The table below lists 13 crystals of space group P3m1 with their volume per atom and minimum direct gap. All of these values come from rSCAN calculations run in VASP.

```
crystal	volume per atom (Å³)	minimum direct gap (eV)
ScAlN2	12.334	3.6
La5AlO9	15.186	3.3
Sc3Al2BN6	11.724	3.0
ZnBeSe2	19.939	2.8
MgZnO2	11.758	2.3
Zn3SeS2	20.528	2.1
LaInO3	14.474	2.1
AlInP2	22.929	2.1
Ga3As2P	21.906	1.2
ZnCdSe2	25.749	1.2
GaIn2P3	23.829	0.9
Zn2TeS	23.922	0.7
AlInSbAs	28.932	0.3
```

Of all the crystals here, AlInSbAs has the largest volume per atom, at 28.932 Å³, and Sc3Al2BN6 has the smallest, at 11.724 Å³. Roughly speaking, the crystals with the larger volume per atom are the ones with the smaller minimum direct gap, though there are exceptions. One pair that breaks the pattern is La5AlO9 and MgZnO2. The volume per atom of La5AlO9 is 15.186 Å³ and that of MgZnO2 is 11.758 Å³, yet the minimum direct gap of La5AlO9, 3.3 eV, is larger than the 2.3 eV of MgZnO2.